Calculated values of change in volume per atom and distance to the site's neighbours are given below for 7 point defects in crystals that contain arsenic. All were obtained with PBE using CP2K.

| crystal | crystal structure | defect | change in volume (%) | mean distance to neighbours (Å) |
|---|---|---|---|---|
| Ca2AsCl | P3m1 | Sc-doped, +1.5% biaxial strain in the (0001) plane, cell of 36 atoms | −0.55 | 2.87 |
| In2SbAs | R3m | 12.5% Se | 1.15 | 2.85 |
| Al4B2Sb3As3 | P3m1 | Te-doped, cell of 36 atoms | 0.20 | 2.69 |
| RuAs2 | Pnnm | Sn-doped, cell of 24 atoms | 2.00 | 2.65 |
| Al2AsP | R3m | 25% Sn | 3.72 | 2.59 |
| RbHg4As3 | P4/mmm | 8.33% Se | 3.65 | 2.45 |
| BAs | zinc blende | Sn-doped, cell of 32 atoms | 1.82 | 2.24 |

The change in volume per atom is mostly smaller where the distance to the site's neighbours is larger. An exception is formed by Al2AsP with 25% Sn and Sn-doped BAs: the distance to the site's neighbours of Al2AsP with 25% Sn (2.59 Å) is larger than that of Sn-doped BAs (2.24 Å), yet its change in volume per atom (3.72 %) is larger than that of Sn-doped BAs (1.82 %). Among the crystals listed, Sc-doped Ca2AsCl has the largest distance to the site's neighbours, at 2.87 Å, and Sn-doped BAs the smallest, at 2.24 Å.